**Point defects in crystals that contain carbon, calculated distance to the site's neighbours and change in volume per atom**

The table below holds distance to the site's neighbours and change in volume per atom for 7 point defects in crystals that contain carbon. All values were calculated with rVV10 using the unnamed plane-wave code.

| crystal | crystal structure | defect | mean distance to neighbours (Å) | change in volume (%) |
|---|---|---|---|---|
| C | Fmmm | B-doped, cell of 64 atoms | 1.4889 | 0.80 |
| HgCN2 | P2_1/c | Ge-doped, cell of 32 atoms | 1.9774 | 5.37 |
| B2TeC | R3m | Se-doped, cell of 28 atoms | 2.0055 | −1.45 |
| SnC | P6_3mc | 6.25% V, +0.8% biaxial strain in the (0001) plane | 2.0349 | −0.78 |
| GeSn6C5 | P3m1 | 16.7% Ga | 2.1082 | −3.70 |
| Ti2Te2C | I4/mmm | P-doped, cell of 25 atoms | 2.4854 | −1.27 |
| SrC2 | I4/mmm | Y-doped, cell of 24 atoms | 2.7574 | −4.51 |

Of all entries, Ge-doped HgCN2 has the largest change in volume per atom and Y-doped SrC2 the smallest (5.37 % and −4.51 %). Where the distance to the site's neighbours is larger, the change in volume per atom is mostly smaller. Ge-doped HgCN2 vs B-doped C: the distance to the site's neighbours of Ge-doped HgCN2 is larger (1.9774 Å vs 1.4889 Å), its change in volume per atom larger (5.37 % vs 0.80 %). Contrary to the trend. The distance to the site's neighbours of Ge-doped HgCN2 (1.9774 Å) is close to that of Se-doped B2TeC (2.0055 Å), but their change in volume per atom values are 5.37 % and −1.45 %.